Calculated values of maximum atomic spin moment and gap between filled and empty levels for point defects in crystals that contain iron

The table below gives the maximum atomic spin moment and gap between filled and empty levels for 10 point defects in crystals that contain iron. All values were obtained from HSE06 calculations carried out in VASP 6.6.1. The geometries underlying these results were relaxed with r2SCAN in a preceding step.

| crystal | crystal structure | defect | max. spin moment of an atom (μB) | gap between filled and empty levels (eV) |
|---|---|---|---|---|
| BiFeO3 | R3c | As-doped, cell of 40 atoms | 4.13 | 1.89 |
| KFeSe2 | C2/c | Ti-doped, cell of 32 atoms | 3.63 | 0.70 |
| NbFeO4 | P2/c | H interstitial, cell of 25 atoms | 4.24 | 0.91 |
| GaFe2AgTe4 | I-42m | Cu-doped, cell of 32 atoms | 3.48 | 0.00 |
| LiLa2FeO6 | R-3 | Ba-doped, cell of 40 atoms | 2.75 | 0.00 |
| Ba2NbFeO6 | Fm-3m | Ta-doped, cell of 40 atoms | 4.24 | 2.68 |
| CaFeSeO | Pnma | Fe interstitial, cell of 33 atoms | 3.54 | 1.00 |
| Fe2Se3O9 | P6_3/m | O interstitial, cell of 29 atoms | 4.22 | 2.82 |
| FeF3 | R-3c | Cl-doped, cell of 32 atoms | 4.41 | 3.26 |
| Nb2FePtSn2 | I-42d | Nb vacancy, cell of 23 atoms | 2.64 | 0.00 |

Although the maximum atomic spin moment is almost identical for the H interstitial in NbFeO4 (4.24 μB) and the O interstitial in Fe2Se3O9 (4.22 μB), the gap between filled and empty levels differs markedly, at 0.91 eV and 2.82 eV, respectively. The maximum atomic spin moment and the gap between filled and empty levels are positively correlated: where the maximum atomic spin moment is larger, the gap between filled and empty levels is usually larger too. Comparing the H interstitial in NbFeO4 and As-doped BiFeO3 shows a deviation from this behaviour, since the H interstitial in NbFeO4 combines a larger maximum atomic spin moment (4.24 μB against 4.13 μB) with a gap between filled and empty levels that is smaller (0.91 eV against 1.89 eV).